For 10 sheets that contain selenium, energy above the bulk and mean nearest-neighbour distance were calculated with MACE-MPA-0+D3(BJ), using MACE. The results are tabulated below.

| crystal | form | energy above the bulk (J/m²) | mean nearest-neighbour distance (Å) |
|---|---|---|---|
| MoSe2 | 3 layers | 0.517 | 2.5345 |
| HfPt2Se6 | single layer | 0.579 | 2.5373 |
| WSe2 | 4 layers | 0.521 | 2.5404 |
| W2TeSe3 | 2 layers | 0.574 | 2.5660 |
| Sn3Se4S2 | single layer | 0.380 | 2.6442 |
| HfSe2 | 4 layers | 0.488 | 2.6691 |
| InSe | 4 layers | 0.509 | 2.6869 |
| ZrSe2 | 3 layers | 0.443 | 2.6927 |
| InBiSe3 | single layer | 0.373 | 2.7999 |
| MnBi2Te2Se2 | single layer | 0.492 | 2.8585 |

- HfPt2Se6 has the highest energy above the bulk, 0.579 J/m². InBiSe3 has the lowest, 0.373 J/m².
- The table shows energy above the bulk falling as mean nearest-neighbour distance rises. Crystals with a larger mean nearest-neighbour distance mostly have a lower energy above the bulk.
- An exception: MnBi2Te2Se2 has a larger mean nearest-neighbour distance than Sn3Se4S2 (2.8585 Å, 2.6442 Å), while its energy above the bulk of 0.492 J/m² is higher than the 0.380 J/m² of Sn3Se4S2.
- Likewise, W2TeSe3 does not follow the tendency when set against MoSe2. Its mean nearest-neighbour distance is larger (2.5660 Å compared with 2.5345 Å), and still its energy above the bulk is higher (0.574 J/m² compared with 0.517 J/m²).